Collected here are 6 crystals of space group P6_222 together with their mean nearest-neighbour distance and density, as calculated in UPET 0.3.1 with PET-OMAD-S+D3(BJ). Unlike the other columns, the mean atomic mass is not calculated but taken from the chemical formula.

| crystal | mean atomic mass (u) | mean nearest-neighbour distance (Å) | density (g/cm³) |
|---|---|---|---|
| ZnSe | 72.18 | 2.445 | 6.173 |
| SnO2 | 50.24 | 1.928 | 3.768 |
| GeO2 | 34.88 | 1.734 | 3.565 |
| SiSe2 | 62.01 | 2.286 | 3.421 |
| SiO2 | 20.03 | 1.614 | 2.423 |
| SiS2 | 30.74 | 2.131 | 2.024 |

The density ranges from 2.024 g/cm³ for SiS2 up to 6.173 g/cm³ for ZnSe. Crystals with a higher mean atomic mass tend to have a higher density as well. Not every pair fits, however. Compared with SnO2, SiSe2 has the higher mean atomic mass, 62.01 u against 50.24 u, and still its density of 3.421 g/cm³ is lower than the 3.768 g/cm³ of SnO2. Density is the mean atomic mass divided by the volume per atom, so a crystal with heavier atoms can still be less dense if each atom takes up enough room. This is the case for SiSe2, with 30.098 Å³ per atom against 22.136 Å³ for SnO2.